# Maximum atomic spin moment and maximum gap near the Fermi level across a set of point defects in crystals that contain silicon

The table gives calculated values of the maximum atomic spin moment and maximum gap near the Fermi level for 15 point defects in crystals that contain silicon. The calculations were done in VASP 6.6.1 with HSE06. Before these calculations, the crystal structures were relaxed with PBE, which is another method.

| crystal | crystal structure | defect | max. spin moment of an atom (μB) | max. gap near the Fermi level (eV) |
|---|---|---|---|---|
| Si3N4 | I-43d | Si vacancy, cell of 27 atoms | 0.526 | 3.056 |
| Zn2SiO4 | I-42d | Ga-doped, cell of 28 atoms | 0.177 | 3.674 |
| SiGeO4 | I-4 | Sb-doped, cell of 30 atoms | 0.192 | 3.094 |
| Zr2HfSiO8 | Cmm2 | Zr vacancy (site 2 of 2), cell of 23 atoms | 0.742 | 2.056 |
| SnSiO4 | Cmmm | Si vacancy, cell of 23 atoms | 0.670 | 1.650 |
| TiSiO4 | P2 | Ti vacancy (site 2 of 3), cell of 35 atoms | 0.408 | 1.367 |
| Si3GeO8 | C2 | Si vacancy (site 2 of 2), cell of 23 atoms | 0.823 | 2.813 |
| Si2GeN4 | P2_1/m | Si vacancy (site 2 of 2), cell of 27 atoms | 0.715 | 2.658 |
| Si5GeN8 | I-4 | Si vacancy (site 1 of 2), cell of 27 atoms | 0.553 | 2.682 |
| Si3Ge3N8 | Pm | Si vacancy (site 1 of 3), cell of 27 atoms | 0.627 | 1.679 |
| SiSeS | – | Bi-doped, sheet, cell of 36 atoms | 0.165 | 0.817 |
| AlCuSiSe4 | I-4 | Cu-on-Si antisite, cell of 35 atoms | 0.371 | 1.764 |
| SiGeSn4N8 | Pm | 25% Al | 0.359 | 0.991 |
| SiGe | zinc blende | In-doped, cell of 54 atoms | 0.066 | 0.828 |
| OsSi | P2_13 | 25% Co | 1.444 | 0.458 |

OsSi with 25% Co has the largest maximum atomic spin moment in the table (1.444 μB), while the smallest maximum atomic spin moment belongs to In-doped SiGe (0.066 μB). For this set of crystals, the maximum gap near the Fermi level does not follow the maximum atomic spin moment in any obvious way.